Net spin moment per atom and degree of spin polarisation near the Fermi level in a set of crystals that contain sulfur

The table below lists the net spin moment per atom and degree of spin polarisation near the Fermi level of 6 crystals that contain sulfur, all calculated with PBE+rVV10L in VASP 6.6.1. We did not relax the structures in this step. They had already been relaxed with PBE+D3(BJ).

```
crystal	net moment per atom (μB)	degree of spin polarisation (%)
TaReSeS3 (P3m1)	0.0	14
VMoSe2S2 (P-6m2)	0.1	44
VWSe2S2 (P3m1)	0.1	43
VSnSeS3 (P3m1)	0.2	87
VPtS4 (P2/m)	0.2	74
V2TeS3 (P3m1)	0.3	47
```

Crystals with a larger net spin moment per atom mostly also have a higher degree of spin polarisation near the Fermi level. V2TeS3 and VSnSeS3 depart from this pattern. The net spin moment per atom is larger for V2TeS3 (0.3 μB) than for VSnSeS3 (0.2 μB), yet the degree of spin polarisation near the Fermi level of V2TeS3, at 47 %, is lower than the 87 % found for VSnSeS3.